What follows is a table of maximum gap near the Fermi level and maximum atomic spin moment for 10 point defects in crystals that contain germanium, computed with r2SCAN+D3(BJ)-ATM in the unnamed code. The crystal structures themselves had been relaxed beforehand with a different method, r2SCAN.

| crystal | crystal structure | defect | max. gap near the Fermi level (eV) | max. spin moment of an atom (μB) |
|---|---|---|---|---|
| Mg2HfGeO6 | R3 | Ga-doped, cell of 40 atoms | 4.70 | 0.10 |
| SiGeO4 | C2 | 12.5% Al | 4.43 | 0.23 |
| GeSnO4 | P2/c | Sn vacancy, cell of 23 atoms | 1.17 | 0.70 |
| CaTiGeO5 | C2/c | In-doped, cell of 32 atoms | 3.33 | 0.28 |
| Al2Ga2GeO8 | C2/m | Ga vacancy, cell of 25 atoms | 2.76 | 0.72 |
| ZnGeN2 | Pna2_1 | Ag-doped, cell of 32 atoms | 1.57 | 0.26 |
| MgZnGe2O6 | R3 | N-doped, cell of 40 atoms | 1.83 | 0.60 |
| Si2Ge3SnN8 | Pm | Ge vacancy (site 3 of 3), cell of 27 atoms | 1.14 | 0.70 |
| Th2SiGeO8 | I-4m2 | B-doped, cell of 48 atoms | 4.55 | 0.17 |
| SiGe3O8 | P2/m | Ge vacancy (site 2 of 2), cell of 47 atoms | 2.70 | 0.66 |

The Ga vacancy in Al2Ga2GeO8 has the largest maximum atomic spin moment in the table, at 0.72 μB. The smallest maximum atomic spin moment belongs to Ga-doped Mg2HfGeO6, at 0.10 μB. As a rough guide, the crystals whose maximum gap near the Fermi level is larger are mostly the ones whose maximum atomic spin moment is smaller. The tendency does not hold for the Ga vacancy in Al2Ga2GeO8 and Ag-doped ZnGeN2. Although the Ga vacancy in Al2Ga2GeO8 has a larger maximum gap near the Fermi level (2.76 eV against 1.57 eV), its maximum atomic spin moment (0.72 μB) is larger than that of Ag-doped ZnGeN2 (0.26 μB).